Crystals that contain molybdenum: formation energy and mean nearest-neighbour distance

We calculated the formation energy and mean nearest-neighbour distance of 8 crystals that contain molybdenum with vdW-DF3-opt1, using Quantum ESPRESSO 7.5. The results are summarized in the table.

| crystal | formation energy (eV/atom) | mean nearest-neighbour distance (Å) |
|---|---|---|
| InMo3 (P4/mmm) | 0.2689 | 2.742 |
| Nb5Mo3 (P4/mmm) | −0.1130 | 2.762 |
| MoGe2 (P6_222) | −0.1159 | 2.643 |
| Mo3SiGe5 (C2) | −0.1597 | 2.615 |
| Ta5Mo3 (P4/mmm) | −0.1654 | 2.757 |
| MoSiGe (P3_212) | −0.2594 | 2.605 |
| Mo3Si4Ge2 (C2) | −0.3216 | 2.577 |
| MoSi2 (P6_222) | −0.4592 | 2.566 |

As a rule, the mean nearest-neighbour distance is larger where the formation energy is higher, though the trend is not strict. Compare MoGe2 with Ta5Mo3: the formation energy is −0.1159 eV/atom for MoGe2 and −0.1654 eV/atom for Ta5Mo3, so MoGe2 has the higher formation energy. Its mean nearest-neighbour distance, however, is smaller, 2.643 Å against 2.757 Å. The largest mean nearest-neighbour distance in the table belongs to Nb5Mo3, at 2.762 Å, and the smallest to MoSi2, at 2.566 Å.